For 6 films that contain sulfur, the table gives the minimum direct gap and electron affinity as rVV10 calculations in VASP 6.6.1 yield them. All calculations start from structures that PBEsol had already relaxed.

<table>
<tr><th>crystal</th><th>crystal structure</th><th>film</th><th>minimum direct gap (eV)</th><th>electron affinity (eV)</th></tr>
<tr><td>RbLaS2(11-20)</td><td>R-3m</td><td>8.5 Å</td><td>2.5</td><td>1.99</td></tr>
<tr><td>BaPbS2(11-20)</td><td>R-3m</td><td>8.7 Å</td><td>2.0</td><td>2.22</td></tr>
<tr><td>MgS2(11-20)</td><td>R-3m</td><td>5.9 Å</td><td>1.4</td><td>3.85</td></tr>
<tr><td>Zn3Hg2S5(11-20)</td><td>R3m</td><td>7.8 Å</td><td>1.4</td><td>4.51</td></tr>
<tr><td>CoSbS(100)</td><td>Pmn2_1</td><td>3.6 Å</td><td>0.3</td><td>4.62</td></tr>
<tr><td>In2CS(11-20)</td><td>P3m1</td><td>7.6 Å</td><td>0.5</td><td>4.66</td></tr>
</table>

Crystals with a larger electron affinity tend to have a smaller minimum direct gap. In2CS(11-20) and CoSbS(100) run against this trend: In2CS(11-20) has the larger electron affinity (4.66 eV against 4.62 eV), yet its minimum direct gap is larger, 0.5 eV against 0.3 eV. The electron affinity ranges from 1.99 eV for RbLaS2(11-20) to 4.66 eV for In2CS(11-20).